## Calculated mean nearest-neighbour distance and shear modulus for crystals of space group Pm-3m that contain carbon

Below are the mean nearest-neighbour distance and shear modulus for 9 crystals of space group Pm-3m that contain carbon. All values come from PET-OMat-S calculations that I ran in UPET.

| crystal | mean nearest-neighbour distance (Å) | shear modulus (GPa) |
|---|---|---|
| Sc3PbC | 2.471 | 76.32 |
| Zr3NbC4 | 2.326 | 167.06 |
| Zr3TaC4 | 2.322 | 171.87 |
| Hf4C3N | 2.309 | 183.79 |
| Sc4CN3 | 2.279 | 113.09 |
| Re3SnC | 2.252 | 66.91 |
| Ta3NbC4 | 2.242 | 173.78 |
| Ti4CN3 | 2.136 | 174.29 |
| TiCo3C | 2.033 | 66.18 |

There is no consistent pattern linking mean nearest-neighbour distance to shear modulus among these entries. Sc3PbC has the largest mean nearest-neighbour distance in the table, at 2.471 Å, and TiCo3C the smallest mean nearest-neighbour distance, at 2.033 Å. A close match in mean nearest-neighbour distance does not mean a close match in shear modulus. Re3SnC (2.252 Å) and Ta3NbC4 (2.242 Å) show this, with shear moduli of 66.91 GPa and 173.78 GPa.